## Computed formation energy and lattice parameter a for crystals of space group Immm that contain silicon

For 10 crystals of space group Immm that contain silicon, the formation energy and lattice parameter a were calculated with PET-OMat-S in UPET and are given in the table.

```
crystal      formation energy (eV/atom)  a (Å)
Mn3Fe6SiGe2                      −0.207   3.99
CoW3Si8                          −0.216   4.56
TaW3Si8                          −0.342   4.59
Ni4PtSi10                        −0.358   3.89
Ni2RuSi6                         −0.372   3.87
CoRu2Si6                         −0.382   3.78
CoNi4Si10                        −0.389   3.82
TiSi2                            −0.391   2.96
CoNi2Si6                         −0.412   3.81
ZrNbSi2                          −0.449   3.71
```

The values of formation energy span from −0.207 eV/atom for Mn3Fe6SiGe2 down to −0.449 eV/atom for ZrNbSi2. In general, the formation energy is higher where the lattice parameter a is larger. TaW3Si8 has a larger lattice parameter a than Mn3Fe6SiGe2, 4.59 Å against 3.99 Å. Its formation energy is nevertheless lower, −0.342 eV/atom against −0.207 eV/atom. With a lattice parameter a of 4.56 Å, CoW3Si8 is close to TaW3Si8 at 4.59 Å. The formation energy of CoW3Si8, −0.216 eV/atom, differs clearly from the −0.342 eV/atom of TaW3Si8.